The volume per atom and density given here for 11 crystals with the wurtzite structure are computed values. They come from PBE calculations carried out with the unnamed plane-wave code. The mean atomic mass in the table comes from the formula alone. No calculation was needed for it.

| crystal | volume per atom (Å³) | density (g/cm³) | mean atomic mass (u) |
|---|---|---|---|
| PbO | 22.35 | 8.29 | 112 |
| InN | 16.06 | 6.66 | 64 |
| GdCl | 27.78 | 5.76 | 96 |
| CdSe | 29.75 | 5.34 | 96 |
| InAs | 29.61 | 5.32 | 95 |
| GaC | 12.93 | 5.25 | 41 |
| CoO | 12.38 | 5.03 | 37 |
| CdI | 43.09 | 4.61 | 120 |
| InF | 25.61 | 4.34 | 67 |
| AgCl | 27.83 | 4.28 | 72 |
| MgI | 36.86 | 3.41 | 76 |

- Sorting by volume per atom roughly sorts the crystals by mean atomic mass as well. Where the volume per atom is larger, the mean atomic mass is usually higher.
- Compare MgI with PbO. The volume per atom is 36.86 Å³ for MgI and 22.35 Å³ for PbO. The mean atomic mass, however, is 76 u for MgI and 112 u for PbO, so that of MgI is lower.
- The volume per atom of CdI is the largest in this set, at 43.09 Å³. At the other end, CoO has a volume per atom of 12.38 Å³.